**Computed Fermi velocity and density of states near the Fermi level of selected crystals of two elements**

Listed here are the Fermi velocity and density of states near the Fermi level of 10 crystals of two elements, as obtained from optB86b-vdW calculations run in VASP. The crystal structures had been relaxed with PBE before these calculations. The mean atomic mass is given by the formula of each crystal and was not computed.

| crystal | structure | mean atomic mass (u) | mean Fermi velocity (×10⁵ m/s) | DOS within 0.2 eV of the Fermi level (states/eV per atom) |
|---|---|---|---|---|
| HfMo | Cmmm | 137.2 | 5.32 | 1.064 |
| ScRu | CsCl type | 73.0 | 5.05 | 0.949 |
| InSb | Pmmn | 118.3 | 8.08 | 0.618 |
| MoH | P4_2/mmc | 48.5 | 4.86 | 0.570 |
| MoP | WC type | 63.5 | 6.00 | 0.405 |
| TiSi | I-4m2 | 38.0 | 4.00 | 0.401 |
| SiGe | I-4m2 | 50.4 | 12.89 | 0.372 |
| MgPb | R-3m | 115.8 | 11.62 | 0.316 |
| SnH | P4_2/mmc | 59.9 | 9.62 | 0.278 |
| GeSn | P-3m1 | 95.7 | 4.14 | 0.243 |

For this set of crystals, the Fermi velocity and the mean atomic mass appear to vary independently of each other.